This table gives calculated values of the lattice parameter c and density for 9 crystals of space group Cm. The calculations used r2SCAN0 as implemented in the unnamed code. Unlike the other columns, the mean atomic mass is not calculated but taken from the formula of each crystal.

```
crystal,mean atomic mass (u),c (Å),density (g/cm³)
ZnAu2SnSe3S,105.9,7.247,7.1
MgCdTe2,98.0,7.930,4.8
Mg2Cd2Te3S,86.0,7.697,4.6
ZnAg2SnSe3S,83.6,7.436,5.5
MgCdTeS,74.1,7.470,4.3
ZnCu2SnSe3S,72.5,6.891,5.4
Mg2Cd2TeS3,62.2,7.219,4.0
MgCdS2,50.2,7.031,3.5
Ca3NbVO8,30.2,6.722,3.7
```

The highest density in the table belongs to ZnAu2SnSe3S (7.1 g/cm³), the lowest to MgCdS2 (3.5 g/cm³). As a rule, the crystals with the higher density are also those whose mean atomic mass is higher. One counterexample is ZnAg2SnSe3S, whose density of 5.5 g/cm³ is higher than that of MgCdTe2 (4.8 g/cm³), although its mean atomic mass, 83.6 u, is lower than the 98.0 u of MgCdTe2. Density equals the mean atomic mass divided by the volume per atom. For MgCdTe2 the volume per atom is 34.079 Å³, against 25.288 Å³ for ZnAg2SnSe3S, and this explains why MgCdTe2 is the less dense crystal despite its heavier atoms. Along ZnCu2SnSe3S 5.4 g/cm³, ZnAg2SnSe3S 5.5 g/cm³, ZnAu2SnSe3S 7.1 g/cm³, one element changes down a single group, and each step brings a larger value of the density. On average, the density is 6.0 g/cm³ for the 3 crystals that contain selenium and 4.2 g/cm³ for the rest.